**Computed values of densities of states near the Fermi level for crystals of space group R-3m that contain copper**

This table records the densities of states near the Fermi level calculated for 8 crystals of space group R-3m that contain copper. FLEUR was used with LDA throughout. The crystal structures had been relaxed with r2SCAN before these calculations. The column of mean atomic mass was derived from the formulas alone.

```json
[
  {"crystal": "CuPt", "DOS within 0.2 eV of the Fermi level (states/eV per atom)": 0.431, "mean atomic mass (u)": 129.31},
  {"crystal": "AlCu6Ir", "DOS within 0.2 eV of the Fermi level (states/eV per atom)": 0.517, "mean atomic mass (u)": 75.06},
  {"crystal": "CoCu4", "DOS within 0.2 eV of the Fermi level (states/eV per atom)": 0.629, "mean atomic mass (u)": 62.62},
  {"crystal": "Ti3Co4Cu", "DOS within 0.2 eV of the Fermi level (states/eV per atom)": 0.796, "mean atomic mass (u)": 55.36},
  {"crystal": "Cu4Pt", "DOS within 0.2 eV of the Fermi level (states/eV per atom)": 0.339, "mean atomic mass (u)": 89.85},
  {"crystal": "Cu4Ru", "DOS within 0.2 eV of the Fermi level (states/eV per atom)": 0.674, "mean atomic mass (u)": 71.05},
  {"crystal": "CuAuO2", "DOS within 0.2 eV of the Fermi level (states/eV per atom)": 0.489, "mean atomic mass (u)": 73.13},
  {"crystal": "NiCu4", "DOS within 0.2 eV of the Fermi level (states/eV per atom)": 0.472, "mean atomic mass (u)": 62.58}
]
```

Crystals with a higher mean atomic mass mostly had a lower density of states near the Fermi level. One counterexample was AlCu6Ir, whose mean atomic mass of 75.06 u was higher than that of NiCu4, at 62.58 u. Its density of states near the Fermi level, 0.517 states/eV per atom, was nevertheless higher than the 0.472 states/eV per atom found for NiCu4. The highest density of states near the Fermi level in the table, 0.796 states/eV per atom, was found for Ti3Co4Cu. The lowest, 0.339 states/eV per atom, was found for Cu4Pt.